Using CP2K at the PBE+D4 level, we have calculated the mean nearest-neighbour distance, elastic constant C44 and density of 6 crystals with the antifluorite structure, and the table below sets them side by side. We should add that the mean atomic mass does not come from the calculations, since it is fixed by the chemical formula alone.

\begin{tabular}{lrrrr}
\hline
crystal & mean nearest-neighbour distance (Å) & C44 (GPa) & mean atomic mass (u) & density (g/cm³) \\
\hline
Li2O & 1.990 & 59.3 & 10.0 & 2.0 \\
Cu2S & 2.383 & 29.0 & 53.1 & 6.3 \\
Li2S & 2.441 & 36.0 & 15.3 & 1.7 \\
Cu2Se & 2.493 & 2.9 & 68.7 & 7.2 \\
Li2Se & 2.572 & 30.2 & 31.0 & 2.9 \\
Li2Te & 2.783 & 22.5 & 47.2 & 3.5 \\
\hline
\end{tabular}

The elastic constant C44 ranges from 2.9 GPa for Cu2Se up to 59.3 GPa for Li2O. We can see a general tendency here: where the elastic constant C44 is higher, the mean atomic mass is mostly lower. Cu2S is one case that doesn't fit. Its elastic constant C44 of 29.0 GPa is higher than the 22.5 GPa of Li2Te. Its mean atomic mass of 53.1 u is higher than the 47.2 u of Li2Te. In the series Li2O 59.3 GPa, Li2S 36.0 GPa, Li2Se 30.2 GPa, Li2Te 22.5 GPa, only one element changes, moving down a group of the periodic table, and the elastic constant C44 falls at every step.